## Minimum optical phonon frequency and maximum zone-centre phonon frequency without LO shift of crystals that contain arsenic

For 11 crystals that contain arsenic, we calculated the minimum optical phonon frequency and maximum zone-centre phonon frequency without LO shift with PET-OMAD-S, using UPET, and collect the results here. Mean atomic mass is set by the formula alone and is not a calculated quantity.

\begin{tabular}{lrrrr}
\hline
crystal & structure & min. optical phonon at Γ (cm⁻¹) & max. phonon at Γ, no LO shift (cm⁻¹) & mean atomic mass (u) \\
\hline
MgGa2As2 & Cmmm & -120.02 & 226 & 62.7 \\
MgCd5As4 & P-42m & -60.96 & 241 & 88.6 \\
Ga2SbAs3 & P3m1 & 27.22 & 264 & 81.0 \\
Sc3Al3Ga2As8 & Cmm2 & 31.82 & 361 & 59.7 \\
SiSnAs2 & I-42d & 34.21 & 380 & 74.2 \\
Ca6As2Br3Cl3 & P4mm & 34.29 & 242 & 52.6 \\
Al4Ga4SbAs7 & Pm & 44.86 & 363 & 64.6 \\
Ga7BAs8 & Pm & 56.27 & 550 & 68.6 \\
Al2BAs3 & P3m1 & 61.15 & 619 & 48.3 \\
Mo2AsN & P-6m2 & 162.84 & 489 & 70.2 \\
Li3As & Fm-3m & 185.72 & 380 & 23.9 \\
\hline
\end{tabular}

The highest maximum zone-centre phonon frequency without LO shift in the table belongs to Al2BAs3 (619 cm⁻¹), the lowest to MgGa2As2 (226 cm⁻¹). Broadly, a higher maximum zone-centre phonon frequency without LO shift goes with a higher minimum optical phonon frequency in this set. Ga7BAs8 runs against this trend: its maximum zone-centre phonon frequency without LO shift is higher than that of Li3As (550 cm⁻¹ against 380 cm⁻¹), yet its minimum optical phonon frequency, at 56.27 cm⁻¹, is lower than the 185.72 cm⁻¹ of Li3As. Negative entries in the phonon table stand for imaginary frequencies, so the structure is not stable in this form.